Table of density of states near the Fermi level, change in volume per atom and substitution energy, silver-doped crystals

Below are the density of states near the Fermi level, change in volume per atom and substitution energy of 10 silver-doped crystals, each obtained from an r2SCAN calculation in VASP 6.6.1.

```
crystal,crystal structure,defect,DOS within 0.4 eV of the Fermi level (states/eV per atom),change in volume (%),substitution energy (eV)
Pd,fcc,"Ag-doped, cell of 27 atoms",1.7,0.5,-0.1
La4Pb3,I-43d,"Ag-doped, cell of 28 atoms",0.6,-0.9,2.2
Li5Tl2,R-3m,"Ag-doped, cell of 28 atoms",0.3,-1.5,0.5
Cu3Au,Cu3Au type,"Ag-doped, cell of 32 atoms",0.3,1.4,0.3
Mg2Sc,P6_3/mmc,"Ag-doped, cell of 24 atoms",1.0,-1.7,-0.1
Nb2Cd3P4,P-43m,"Ag-doped, cell of 36 atoms",0.5,-0.5,-0.1
NiPtSi2,P4mm,"Ag-doped, cell of 32 atoms",0.3,0.7,2.6
Y3Pd4,R-3,"Ag-doped, cell of 28 atoms",0.5,0.6,1.1
Al5Ni2,P6_3/mmc,"Ag-doped, cell of 28 atoms",0.3,3.3,2.7
AuPt3,Cmmm,"Ag-doped, cell of 32 atoms",1.1,-0.1,-0.3
```

For Ag-doped Al5Ni2 the substitution energy is 2.7 eV, the highest substitution energy listed. For Ag-doped AuPt3 it is -0.3 eV, the lowest substitution energy listed. A higher substitution energy mostly goes with a lower density of states near the Fermi level in this table. Ag-doped La4Pb3 runs against this: its substitution energy is higher than that of Ag-doped Cu3Au (2.2 eV against 0.3 eV), yet its density of states near the Fermi level is higher (0.6 states/eV per atom against 0.3 states/eV per atom). Conventions: neutral defects, energies relative to the pure elements for exchanged atoms.